The table lists the electron affinity, ionisation energy and minimum direct gap of 8 films with (10-10) faces, calculated with LDA in GPAW. Before these calculations, PBE relaxes the crystal structures.

```
crystal         crystal structure                     film  electron affinity (eV)  ionisation energy (eV)  minimum direct gap (eV)
AlInS3(10-10)                 R-3                    7.3 Å                     5.2                   6.555                     1.32
ZnS(10-10)               wurtzite                   10.0 Å                     4.2                   6.293                     2.07
ZnO(10-10)               wurtzite                   11.4 Å                     5.4                   6.242                     0.87
MgZnSe2(10-10)             P6_3mc                    7.2 Å                     4.7                   6.223                     1.53
GaN(10-10)               wurtzite                    8.4 Å                     4.5                   6.020                     1.66
GaP(10-10)               wurtzite                    6.7 Å                     4.0                   5.514                     1.63
SiC(10-10)               wurtzite         16.1 Å, H-capped                     2.4                   4.956                     2.83
Zn3TeS2(10-10)                  –  10 Å, Te at the surface                     4.0                   4.674                     0.69
```

In most pairs of crystals, the one with the larger electron affinity also has the higher ionisation energy. MgZnSe2(10-10) breaks the pattern relative to ZnS(10-10). Its electron affinity is larger (4.7 eV against 4.2 eV), and still its ionisation energy is lower (6.223 eV against 6.293 eV).